### Table of minimum direct gap and effective hole mass for crystals of space group C2/m

This table gives the minimum direct gap and effective hole mass of 9 crystals of space group C2/m. The values come from PBE calculations run in VASP.

```
crystal	minimum direct gap (eV)	hole mass (mₑ)
Y2ScAl2N5	1.5	0.442
SiGe4SnN8	1.2	0.794
TiSi3O8	1.7	1.529
Al2Ga2GeO8	2.8	3.550
Mg3SnPb2Se6	0.7	0.245
Sc4GaN5	1.3	0.431
Ti3Bi4O12	2.4	1.671
CdPb5Se2S4	0.9	0.260
ScTaPb2S6	0.7	0.489
```

As a rule, a larger effective hole mass comes with a larger minimum direct gap. The trend is clear but not strict. SiGe4SnN8 and Y2ScAl2N5 form an exception. The effective hole mass of SiGe4SnN8 is 0.794 mₑ, against 0.442 mₑ for Y2ScAl2N5. The minimum direct gap of SiGe4SnN8 is 1.2 eV, which is smaller than the 1.5 eV of Y2ScAl2N5. The 3 crystals that contain oxygen have a mean minimum direct gap of 2.3 eV. The other crystals have a mean of 1.1 eV.